Calculated electron affinity and ionisation energy of films with (110) faces

Calculations with PBE, performed in CP2K, provide the electron affinity and ionisation energy of the 7 films with (110) faces gathered in the following table.

```
crystal       crystal structure                    film  electron affinity (eV)  ionisation energy (eV)
HfSiO4(110)            I4_1/amd                  11.7 Å                    3.50                    8.03
Hg3Te2S(110)                  –  14 Å, S at the surface                    5.22                    5.24
GaP(110)            zinc blende                   7.8 Å                    4.12                    5.44
CoMoSi(110)        half-Heusler                   7.8 Å                    4.45                    4.48
KCl(110)              CsCl type                  16.3 Å                    1.31                    5.55
SiGeO4(110)              C222_1                   5.1 Å                    4.48                    8.51
TiO2(110)              I4_1/amd                   5.4 Å                    4.51                    7.31
```

Among these crystals, Hg3Te2S(110) has the largest electron affinity, at 5.22 eV, while KCl(110) has the smallest, at 1.31 eV. The ionisation energy does not follow the electron affinity in any recognizable way across these crystals. A similar electron affinity does not guarantee a similar ionisation energy. For CoMoSi(110) and SiGeO4(110), the electron affinities are 4.45 eV and 4.48 eV, while the ionisation energies are 4.48 eV and 8.51 eV.